This memo collects calculated electron affinity, ionisation energy and band gap for 10 films with (11-20) faces. The calculations were run with HSEsol in the unnamed code. The structures used here come from an earlier relaxation with r2SCAN.

\begin{tabular}{lrrrrr}
\hline
crystal & crystal structure & film & electron affinity (eV) & ionisation energy (eV) & band gap (eV) \\
\hline
AlInBiAs(11-20) & R3m & 20.1 Å & 4.2 & 4.826 & 0.593 \\
In5Sb2AsP2(11-20) & R3m & 4.4 Å & 3.5 & 5.508 & 2.040 \\
In4CdSb4S(11-20) & R3m & 9.1 Å & 3.7 & 5.127 & 1.425 \\
Cs2O(11-20) & R-3m & 8.2 Å & 1.0 & 2.616 & 1.653 \\
Ga4SbAsP2(11-20) & R3m & 10.2 Å & 4.1 & 5.247 & 1.161 \\
HgZnTe2(11-20) & R3m & 6.7 Å & 3.8 & 5.571 & 1.782 \\
Ga2BSbAs2(11-20) & P3m1 & 5.8 Å & 4.8 & 5.385 & 0.577 \\
NaCrS2(11-20) & R-3m & 7.1 Å & 3.8 & 5.277 & 1.455 \\
Y2GaInN4(11-20) & R-3m & 6.7 Å & 2.5 & 4.098 & 1.579 \\
Si3Sn(11-20) & P3m1 & 8.0 Å, H-capped & 3.0 & 5.104 & 2.081 \\
\hline
\end{tabular}

The electron affinity and the band gap mostly move in opposite directions. A crystal with a larger electron affinity usually has a smaller band gap. Compare In5Sb2AsP2(11-20) and Cs2O(11-20): the electron affinity is larger for In5Sb2AsP2(11-20) (3.5 eV as opposed to 1.0 eV), yet the band gap of In5Sb2AsP2(11-20) is larger, at 2.040 eV against 1.653 eV. The largest band gap in the table belongs to Si3Sn(11-20) (2.081 eV), and the smallest belongs to Ga2BSbAs2(11-20) (0.577 eV). Of the crystals in the table, 4 contain arsenic. Their mean band gap is 1.093 eV, while the remaining crystals average 1.663 eV.